The band gap and electron affinity shown here for 9 films with (110) faces come from MS2 calculations run in VASP 6.6.1. Structures used here come from an earlier relaxation with r2SCAN.

```json
[
  {"crystal": "MgO(110)", "crystal structure": "zinc blende", "film": "6.5 Å", "band gap (eV)": 3.113, "electron affinity (eV)": 2.5},
  {"crystal": "Na2Se(110)", "crystal structure": "antifluorite", "film": "4.8 Å", "band gap (eV)": 2.530, "electron affinity (eV)": 2.0},
  {"crystal": "CdSe(110)", "crystal structure": "zinc blende", "film": "4.4 Å", "band gap (eV)": 2.136, "electron affinity (eV)": 3.7},
  {"crystal": "SnS2(110)", "crystal structure": "I-42d", "film": "9.7 Å", "band gap (eV)": 2.005, "electron affinity (eV)": 4.7},
  {"crystal": "CaSe(110)", "crystal structure": "rock salt", "film": "6.2 Å", "band gap (eV)": 1.543, "electron affinity (eV)": 2.6},
  {"crystal": "Pb2SeS(110)", "crystal structure": "P4/mmm", "film": "12.0 Å", "band gap (eV)": 1.338, "electron affinity (eV)": 3.2},
  {"crystal": "HgTe(110)", "crystal structure": "zinc blende", "film": "11.5 Å", "band gap (eV)": 0.449, "electron affinity (eV)": 4.5},
  {"crystal": "InN(110)", "crystal structure": "zinc blende", "film": "10.6 Å", "band gap (eV)": 0.448, "electron affinity (eV)": 4.8},
  {"crystal": "InSb(110)", "crystal structure": "zinc blende", "film": "6.9 Å", "band gap (eV)": 0.238, "electron affinity (eV)": 4.5}
]
```

Of all entries, MgO(110) has the largest band gap, at 3.113 eV, and InSb(110) the smallest, at 0.238 eV. Crystals with a larger electron affinity mostly have a smaller band gap. Not every pair follows this. For CdSe(110), the electron affinity is larger than for CaSe(110) (3.7 eV against 2.6 eV), but the band gap is larger (2.136 eV against 1.543 eV). SnS2(110) and Pb2SeS(110) also run against the trend. With 4.7 eV against 3.2 eV, SnS2(110) has the larger electron affinity, but its band gap of 2.005 eV is larger than the 1.338 eV found for Pb2SeS(110).